Calculated values of the mean nearest-neighbour distance and density of states near the Fermi level follow for 12 crystals of two elements. The method is PBEsol, and the program is GPAW 26.7.0. The column of mean atomic mass is derived from the formula and is not a result of the calculations.

| crystal | mean nearest-neighbour distance (Å) | mean atomic mass (u) | DOS within 0.2 eV of the Fermi level (states/eV per atom) |
|---|---|---|---|
| NiPt (CsCl type) | 2.55 | 126.9 | 1.62 |
| Nb3W (P2/m) | 2.78 | 115.6 | 1.05 |
| Ru3Si2 (P-6m2) | 2.41 | 71.9 | 1.03 |
| ZrNi2 (cubic Laves) | 2.57 | 69.5 | 1.01 |
| Ni4W (I4/m) | 2.51 | 83.7 | 0.91 |
| ScC (rock salt) | 2.32 | 28.5 | 0.68 |
| AlW3 (R-3m) | 2.75 | 144.6 | 0.65 |
| Si3Bi (Im-3m) | 2.73 | 73.3 | 0.54 |
| AuSn3 (I4/mmm) | 3.18 | 138.3 | 0.46 |
| Al2Cu (Cmmm) | 2.69 | 39.2 | 0.35 |
| Al3Cu (C2/m) | 2.66 | 36.1 | 0.35 |
| InAu (Imma) | 2.89 | 155.9 | 0.27 |

In the table, AuSn3 has the largest mean nearest-neighbour distance, at 3.18 Å, and ScC has the smallest mean nearest-neighbour distance, at 2.32 Å. Crystals with a higher mean atomic mass mostly have a larger mean nearest-neighbour distance as well. An exception: Ni4W, with a higher mean atomic mass than Al2Cu (83.7 u against 39.2 u), has a mean nearest-neighbour distance of 2.51 Å, which is smaller than the 2.69 Å of Al2Cu.